## Band gap and ionisation energy for a set of films with (11-20) faces that contain sulfur

Listed here are band gap and ionisation energy for 12 films with (11-20) faces that contain sulfur. They were obtained from calculations with VASP at the HSE03 level. The input structures were relaxed with PBE prior to this work.

| crystal | crystal structure | film | band gap (eV) | ionisation energy (eV) |
|---|---|---|---|---|
| Cd2TeS(11-20) | – | 8 Å, Te at the surface | 2.48 | 6.13 |
| Pb5TeS4(11-20) | R-3m | 4.3 Å | 2.08 | 5.14 |
| SnPbSeS(11-20) | R3m | 8.5 Å | 1.37 | 4.79 |
| Hg2SeS(11-20) | P3m1 | 8.7 Å | 1.44 | 6.06 |
| CdHgSeS(11-20) | – | 9 Å, S at the surface | 1.74 | 6.18 |
| Cd2SeS(11-20) | – | 8 Å, Se at the surface | 2.51 | 6.47 |
| CdS(11-20) | – | 8 Å, S at the surface | 2.62 | 6.64 |
| Sc2CS(11-20) | P3m1 | 5.7 Å | 1.45 | 3.66 |
| CdZnS2(11-20) | R3m | 6.0 Å | 2.83 | 6.49 |
| Be3Se2S(11-20) | – | 11 Å, S at the surface | 3.83 | 6.52 |
| Pb2SeS(11-20) | R-3m | 8.6 Å | 1.74 | 5.08 |
| SnPb2TeS2(11-20) | P3m1 | 8.7 Å | 1.32 | 4.70 |

CdS(11-20) has the highest ionisation energy in this set (6.64 eV). The lowest value is that of Sc2CS(11-20) (3.66 eV). There is a tendency for the band gap to be larger in crystals whose ionisation energy is higher, with some exceptions. SnPbSeS(11-20) and Sc2CS(11-20) do not follow this tendency. SnPbSeS(11-20) has the higher ionisation energy (4.79 eV against 3.66 eV), but its band gap (1.37 eV) is smaller than that of Sc2CS(11-20) (1.45 eV). Splitting the table by whether the crystals contain cadmium gives mean ionisation energies of 6.38 eV for those 5 crystals and 5.14 eV for the others. The ionisation energy of Cd2TeS(11-20) (6.13 eV) is close to that of Hg2SeS(11-20) (6.06 eV), while their band gaps differ markedly: 2.48 eV against 1.44 eV.